The table lists 6 crystals of space group Pmm2 that contain arsenic with their band gap and lattice parameter a. I calculated all values with MS2 in VASP.

```
crystal,band gap (eV),a (Å)
GaIn7As8,0.000,4.27
AlIn7As8,0.244,4.27
GaInSbAs,0.000,4.27
In7BAs8,0.000,4.19
AlGaSbAs,0.455,4.16
Al3InAsP3,1.684,3.97
```

For the 3 entries that contain aluminium, the mean band gap comes to 0.794 eV. For the others it is 0.000 eV. Where the band gap is larger, the lattice parameter a is usually smaller. AlIn7As8 and In7BAs8 do not fit the tendency. With 0.244 eV against 0.000 eV, AlIn7As8 has the larger band gap, while its lattice parameter a of 4.27 Å is larger than the 4.19 Å of In7BAs8.